# Films with (001) faces compared by density of states near the Fermi level and maximum atomic spin moment

For 7 films with (001) faces, the table gives density of states near the Fermi level and maximum atomic spin moment. The values come from PBE calculations that I run in SIESTA. These values use structures that I first relax with PBEsol.

```
crystal       crystal structure                    film  DOS within 0.2 eV of the Fermi level (states/eV per atom)  max. spin moment of an atom (μB)
Mn2CoO3(001)               Immm                  13.4 Å                                                      0.637                               4.5
MnCoSi(001)                Pnma                  10.2 Å                                                      0.773                               3.7
MnGe(001)                 P2_13                   9.4 Å                                                      0.682                               3.1
Fe(001)                     bcc                   4.2 Å                                                      1.171                               3.1
FeCo(001)                  Imma                   4.0 Å                                                      0.743                               2.8
Ni(001)                       –  9 Å, Ni at the surface                                                      1.649                               0.7
Ni3Ru2(001)                   –  9 Å, Ru at the surface                                                      1.577                               0.5
```

As a rule, though not a strict one, a crystal with a higher density of states near the Fermi level has a smaller maximum atomic spin moment. MnCoSi(001) and MnGe(001) go against this: MnCoSi(001) has the higher density of states near the Fermi level (0.773 states/eV per atom against 0.682 states/eV per atom), yet its maximum atomic spin moment is larger, 3.7 μB against 3.1 μB. The mean density of states near the Fermi level is 0.697 states/eV per atom among the crystals that contain manganese (there are 3) and 1.285 states/eV per atom among the others. Mn2CoO3(001) has the lowest density of states near the Fermi level, 0.637 states/eV per atom, and Ni(001) the highest, 1.649 states/eV per atom.